Calculated longitudinal speed of sound and density of crystals that contain nitrogen

Calculations with PET-MAD-S 1.6 in UPET provide the longitudinal speed of sound and density of 17 crystals that contain nitrogen, which are set out in the table below.

```
crystal            longitudinal speed of sound (km/s)  density (g/cm³)
Sc3Al2N5 (Immm)                                 10.19             4.26
YSc4N5 (R-3m)                                    9.05             4.72
Sc3InN4 (I4/mmm)                                 8.29             5.44
Zr2SnN4 (Imma)                                   7.22             6.31
Zr3InN4 (Pm-3m)                                  6.97             7.48
Y2InN3 (P-3m1)                                   6.64             6.63
Ga3In2N5 (C2)                                    6.50             6.54
ZrHfN2 (P6_3/mmc)                                6.42            10.36
ZrHf2N4 (spinel)                                 6.29             9.06
Zr3Hf3CN5 (P2/m)                                 6.25            10.23
TiWN (P3m1)                                      5.87            11.32
Nb2AsN (Pc)                                      5.82             7.43
Ta4CN (P-3)                                      5.26            15.33
Sn3N4 (P6_3/m)                                   5.23             5.84
GaInAsN (Cm)                                     4.86             5.98
La3AlN (Pm-3m)                                   4.60             5.83
AlInSbN (R3m)                                    4.39             5.34
```

For the crystals considered here, knowing the density says little about the longitudinal speed of sound, as no consistent relation between them can be seen. Although the density of Sc3InN4 (5.44 g/cm³) is almost identical to that of AlInSbN (5.34 g/cm³), the two differ markedly in longitudinal speed of sound, with 8.29 km/s against 4.39 km/s. The highest longitudinal speed of sound in the table is found for Sc3Al2N5, namely 10.19 km/s, and the lowest for AlInSbN, namely 4.39 km/s. The 3 crystals that contain scandium have a mean longitudinal speed of sound of 9.18 km/s, while the remaining ones have a mean of 5.88 km/s.